**Calculated values of formation energy and isotopically pure lattice thermal conductivity at 300 K across crystals that contain antimony**

We compute the formation energy and isotopically pure lattice thermal conductivity at 300 K of 8 crystals that contain antimony with PET-MAD-S 1.6, using UPET 0.3.1, and collect the results in the table below.

<table>
<tr><th>crystal</th><th>structure</th><th>formation energy (eV/atom)</th><th>lattice thermal conductivity at 300 K, single isotopes (W/(m K))</th></tr>
<tr><td>B2SbAs</td><td>R3m</td><td>0.16</td><td>316.4</td></tr>
<tr><td>GaB2SbAs2</td><td>P3m1</td><td>0.04</td><td>55.0</td></tr>
<tr><td>AlGa3Sb4</td><td>P-43m</td><td>−0.24</td><td>41.1</td></tr>
<tr><td>Mg2SbN3</td><td>Cmc2_1</td><td>−0.55</td><td>40.8</td></tr>
<tr><td>Al2SbAs</td><td>Pmn2_1</td><td>−0.41</td><td>33.7</td></tr>
<tr><td>Al4GaSb5</td><td>I-4</td><td>−0.26</td><td>32.7</td></tr>
<tr><td>Ga3Sb2As</td><td>Imm2</td><td>−0.29</td><td>22.5</td></tr>
<tr><td>K2Mg2SbP</td><td>P4mm</td><td>−0.77</td><td>3.2</td></tr>
</table>

B2SbAs has the highest isotopically pure lattice thermal conductivity at 300 K in the table (316.4 W/(m K)), and K2Mg2SbP has the lowest isotopically pure lattice thermal conductivity at 300 K (3.2 W/(m K)). A higher formation energy mostly goes with a higher isotopically pure lattice thermal conductivity at 300 K in this set. One exception is Al4GaSb5: its formation energy is higher than that of Mg2SbN3 (−0.26 eV/atom against −0.55 eV/atom), yet its isotopically pure lattice thermal conductivity at 300 K is lower (32.7 W/(m K) against 40.8 W/(m K)).